Results for crystals that contain indium: formation energy, density and volume per atom

The table lists formation energy, density and volume per atom for 7 crystals that contain indium, calculated with PBE in Quantum ESPRESSO.

| crystal | formation energy (eV/atom) | density (g/cm³) | volume per atom (Å³) |
|---|---|---|---|
| In8As3P5 (Pm) | -0.2303 | 4.895 | 27.5 |
| GaInSb2 (F-43m) | -0.1197 | 5.334 | 33.3 |
| AlIn5N6 (Cm) | -0.1118 | 6.325 | 15.0 |
| GaIn2N3 (Cmc2_1) | -0.0654 | 6.533 | 14.5 |
| In3CuAg2Au9 (P3m1) | -0.0280 | 12.818 | 20.7 |
| GaInP2 (R-3m) | 0.0040 | 5.329 | 19.2 |
| GaInN2 (R-3m) | 0.2123 | 7.781 | 11.3 |

The formation energy tends to fall as the volume per atom rises, with some exceptions. The comparison between In3CuAg2Au9 and AlIn5N6 breaks the pattern. The volume per atom is 20.7 Å³ for In3CuAg2Au9 and 15.0 Å³ for AlIn5N6, but the formation energy of In3CuAg2Au9, -0.0280 eV/atom, is higher than the -0.1118 eV/atom found for AlIn5N6.

Volumes from PBE tend to be slightly larger than measured ones, which makes the densities slightly too low.